### Band gap and lattice parameter a of crystals of space group Fm-3m that contain nitrogen

For 6 crystals of space group Fm-3m that contain nitrogen, I ran PBEsol calculations in GPAW and collected the band gap and lattice parameter a in the table below.

```
crystal    band gap (eV)   a (Å)
Ca6SbAsN2           0.51   9.530
Sr6BiAsN2           0.32  10.237
Sr6BiSbN2           0.22  10.321
Ba6In2NF            0.00  11.007
K6Br3N              0.00  11.479
K6I3N               0.00  11.914
```

The lattice parameter a and the band gap tend to move in opposite directions in this table.